# Films that contain germanium compared by ionisation energy, band gap, electron affinity and mean nearest-neighbour distance

Values of ionisation energy, band gap, electron affinity and mean nearest-neighbour distance were computed with LDA in SIESTA for 10 films that contain germanium. They are listed below.

| crystal | crystal structure | film | ionisation energy (eV) | band gap (eV) | electron affinity (eV) | mean nearest-neighbour distance (Å) |
|---|---|---|---|---|---|---|
| Ge2PbTe3(11-20) | – | 13 Å, Pb at the surface | 4.4 | 0.451 | 3.916 | 2.892 |
| GeTe(11-20) | – | 13 Å, Ge at the surface | 5.1 | 0.686 | 4.374 | 2.786 |
| GeSnSe2(110) | Cmc2_1 | 8.3 Å | 4.7 | 0.789 | 3.918 | 2.628 |
| Ge2TeS(11-20) | R3m | 10.0 Å | 4.9 | 0.588 | 4.279 | 2.526 |
| MgGeAs2(110) | I-42d | 4.2 Å | 5.5 | 1.069 | 4.400 | 2.400 |
| GeSn2C(11-20) | R3m | 7.8 Å | 4.4 | 0.146 | 4.255 | 2.280 |
| BeGeAs2(11-20) | R3m | 7.6 Å | 5.1 | 0.224 | 4.910 | 2.257 |
| Ge5S4O6(0001) | – | 10 Å, S at the surface | 5.5 | 1.283 | 4.235 | 1.885 |
| MgGeO3(001) | Pnma | 5.0 Å | 6.4 | 2.123 | 4.246 | 1.868 |
| GeO2(0001) | – | 10 Å, O at the surface | 8.5 | 3.481 | 4.975 | 1.755 |

For most crystals in the table, a larger band gap corresponds to a higher ionisation energy. The trend is broken by GeSnSe2(110) and BeGeAs2(11-20). With 0.789 eV, GeSnSe2(110) has a larger band gap than BeGeAs2(11-20) with 0.224 eV, but the ionisation energy of GeSnSe2(110) (4.7 eV) is lower than that of BeGeAs2(11-20) (5.1 eV). Averaged over the 3 crystals that contain oxygen, the band gap is 2.296 eV, compared with 0.565 eV for the remaining crystals.